Each row below is one of 9 crystals of space group Pc that contain silicon, with its lattice parameter a and transverse speed of sound as calculated by MACE using MACE-MPA-0.

```json
[
  {"crystal": "Zn2SiGeSb4", "a (Å)": 7.0901, "transverse speed of sound (km/s)": 1.9},
  {"crystal": "Zn2SiGeAs4", "a (Å)": 6.6068, "transverse speed of sound (km/s)": 2.5},
  {"crystal": "BeAg2SiO4", "a (Å)": 5.1723, "transverse speed of sound (km/s)": 2.6},
  {"crystal": "Si3Ge3Sn2", "a (Å)": 6.8631, "transverse speed of sound (km/s)": 2.6},
  {"crystal": "Zn2SiGeP4", "a (Å)": 6.3191, "transverse speed of sound (km/s)": 3.3},
  {"crystal": "ZrHf3Si4", "a (Å)": 6.4398, "transverse speed of sound (km/s)": 3.4},
  {"crystal": "ZnCdSiGeO6", "a (Å)": 5.0912, "transverse speed of sound (km/s)": 4.0},
  {"crystal": "Zn2SiGeN4", "a (Å)": 5.1708, "transverse speed of sound (km/s)": 4.4},
  {"crystal": "Na2BeSiO4", "a (Å)": 5.0310, "transverse speed of sound (km/s)": 4.4}
]
```

Looking at transverse speed of sound and lattice parameter a side by side, most crystals with a higher transverse speed of sound show a smaller lattice parameter a. An example that goes the other way: the transverse speed of sound of ZrHf3Si4 (3.4 km/s) is higher than that of BeAg2SiO4 (2.6 km/s), and still ZrHf3Si4 has a larger lattice parameter a, 6.4398 Å compared with 5.1723 Å. The largest lattice parameter a in this set belongs to Zn2SiGeSb4 (7.0901 Å). The smallest belongs to Na2BeSiO4 (5.0310 Å).